PBE calculations with the unnamed code were performed for 14 crystals that contain nickel, and the resulting net spin moment per atom, mean nearest-neighbour distance, density and formation energy are given in the table.

| crystal | net moment per atom (μB) | mean nearest-neighbour distance (Å) | density (g/cm³) | formation energy (eV/atom) |
|---|---|---|---|---|
| MnCoNi3Pt3 (P-4m2) | 1.129 | 2.593 | 13.779 | −0.167 |
| FeCoNi2Pd2Pt2 (Pmmm) | 1.037 | 2.646 | 12.802 | −0.075 |
| Co2NiCu3Ir2 (P2) | 0.561 | 2.554 | 12.596 | 0.105 |
| Fe3Ni2Pt (C2/m) | 1.623 | 2.564 | 10.809 | −0.056 |
| MnFeNi5Pt (Pmm2) | 1.238 | 2.490 | 10.402 | −0.146 |
| Co3Ni2CuRh2 (Fmm2) | 1.044 | 2.539 | 9.703 | 0.079 |
| Co5NiRu (Cm) | 1.236 | 2.488 | 9.482 | 0.094 |
| Ni2Cu5 (R-3m) | 0.067 | 2.526 | 8.915 | 0.008 |
| PrNi2Sb2 (I4/mmm) | 0.468 | 2.691 | 8.091 | −0.592 |
| CrNiAs (P-62m) | 0.996 | 2.412 | 7.627 | −0.202 |
| SrCa2Ni3O6 (Cmmm) | 0.105 | 2.059 | 5.021 | −1.788 |
| Sc2Ni2Br3N3 (P-6m2) | 0.238 | 2.217 | 4.817 | −0.316 |
| Rb3KNiHgO4 (Amm2) | 0.200 | 2.235 | 4.290 | −1.096 |
| CaNi4S8 (R-3m) | 0.126 | 2.328 | 3.359 | −0.484 |

Crystals with a higher density tend to show a larger mean nearest-neighbour distance as well. This tendency is not followed by Co2NiCu3Ir2 and PrNi2Sb2. Although the density of Co2NiCu3Ir2 is higher (12.596 g/cm³ against 8.091 g/cm³), its mean nearest-neighbour distance of 2.554 Å is smaller than the 2.691 Å of PrNi2Sb2. The mean density is 11.672 g/cm³ for the 5 members that contain cobalt and 7.037 g/cm³ for the remainder of the set. The densities range from 3.359 g/cm³ for CaNi4S8 to 13.779 g/cm³ for MnCoNi3Pt3.

Volumes obtained with PBE are usually slightly larger than measured ones, so that densities come out slightly too low.